**Results for crystals of space group Imma: minimum optical phonon frequency, maximum zone-centre phonon frequency without LO shift and formation energy**

The table below holds the minimum optical phonon frequency, maximum zone-centre phonon frequency without LO shift and formation energy of 6 crystals of space group Imma, obtained from PBE calculations performed in the unnamed plane-wave code.

| crystal | min. optical phonon at Γ (cm⁻¹) | max. phonon at Γ, no LO shift (cm⁻¹) | formation energy (eV/atom) |
|---|---|---|---|
| YAlO3 | 111.2 | 733.8 | -3.27 |
| HfSnS4 | 28.2 | 321.0 | -0.92 |
| ZrSnS4 | 10.1 | 315.3 | -0.90 |
| TiSnS4 | -138.3 | 341.7 | -0.77 |
| VSnS4 | -139.0 | 320.0 | -0.54 |
| Al3O4 | -289.5 | 650.6 | -2.53 |

With -0.54 eV/atom, VSnS4 shows the highest formation energy. YAlO3 shows the lowest, with -3.27 eV/atom. In most cases, the formation energy is lower where the maximum zone-centre phonon frequency without LO shift is higher.

TiSnS4 departs from this trend: its maximum zone-centre phonon frequency without LO shift of 341.7 cm⁻¹ exceeds the 321.0 cm⁻¹ of HfSnS4, yet its formation energy of -0.77 eV/atom is higher than the -0.92 eV/atom of HfSnS4. Along the series TiSnS4 -0.77 eV/atom, ZrSnS4 -0.90 eV/atom, HfSnS4 -0.92 eV/atom, where one element moves down its group, the formation energy falls at each step.

In the table of phonon frequencies, a negative value represents an imaginary frequency. Such a mode shows that the structure is unstable in the given form.